## Crystals that contain calcium, with calculated volume per atom and density of states near the Fermi level

The data cover 9 crystals that contain calcium. Their volume per atom and density of states near the Fermi level were computed in VASP 6.6.1 at the PBE level. PBE tends to overestimate volumes slightly. Densities from PBE are correspondingly slightly low.

\begin{tabular}{lrrr}
\hline
crystal & structure & volume per atom (Å³) & DOS within 0.2 eV of the Fermi level (states/eV per atom) \\
\hline
CaNiH3 & cubic perovskite & 8.76 & 0.17 \\
CaIrO3 & I4/mcm & 12.04 & 0.50 \\
SrCaNb2O6 & P4/mmm & 13.20 & 0.26 \\
BaCaNb2O6 & P4mm & 13.66 & 0.26 \\
BaCaCu2O4 & Amm2 & 15.29 & 0.19 \\
CaZn5 & P6/mmm & 17.86 & 0.36 \\
CaLi & CsCl type & 31.34 & 0.91 \\
Ca6InAu & C2/m & 34.22 & 1.02 \\
CaSi & zinc blende & 39.42 & 3.31 \\
\hline
\end{tabular}

As a rule, a higher density of states near the Fermi level comes with a larger volume per atom. The trend is clear but not strict. Against the trend, the volume per atom of CaIrO3 is smaller than that of BaCaCu2O4, at 12.04 Å³ against 15.29 Å³. This holds although the density of states near the Fermi level of CaIrO3 is higher, at 0.50 states/eV per atom against 0.19 states/eV per atom. The 4 crystals that contain oxygen have a mean volume per atom of 13.55 Å³. The other crystals have a mean of 26.32 Å³.